**Table of band gap, ionisation energy and electron affinity for films that contain zirconium**

The table below lists band gap, ionisation energy and electron affinity for 13 films that contain zirconium, all calculated with PBE in GPAW 26.7.0. All structures were first relaxed with PBEsol.

```
crystal	crystal structure	film	band gap (eV)	ionisation energy (eV)	electron affinity (eV)
ZrTiO4(100)	Pmn2_1	3.9 Å	4.1	7.48	3.4
ZrGeO4(001)	I4_1/a	10.5 Å	3.9	7.48	3.6
ZrSiO4(100)	I-4m2	3.7 Å	3.8	7.31	3.5
ZrHfO4(010)	Pc	15.1 Å	3.5	7.04	3.5
ZrNF(110)	half-Heusler	7.3 Å	3.2	5.21	2.0
Zr3Hf2O10(001)	–	8 Å, Hf at the surface	3.1	5.33	2.3
ZrHf2O6(010)	–	8 Å, Zr at the surface	1.9	3.52	1.6
ZrSi3O8(100)	Cmmm	9.1 Å	1.9	6.89	5.0
ZrSiC2(11-20)	P6_3mc	8.2 Å	0.9	3.64	2.7
ZrS2(010)	P2_1/c	6.3 Å	0.9	4.38	3.5
Zr4HfO10(100)	I4/m	8.0 Å	0.7	4.09	3.4
ZrHfSe4(100)	I-4m2	10.5 Å	0.5	5.74	5.2
Zr4As4C(100)	I4/mmm	9.3 Å	0.2	4.41	4.2
```

The ionisation energy and the band gap mostly rise together in this table. Against the trend, ZrHfSe4(100) combines a higher ionisation energy than ZrHf2O6(010) (5.74 eV versus 3.52 eV) with a smaller band gap (0.5 eV versus 1.9 eV). The 8 crystals that contain oxygen have a mean ionisation energy of 6.14 eV. The others average 4.68 eV.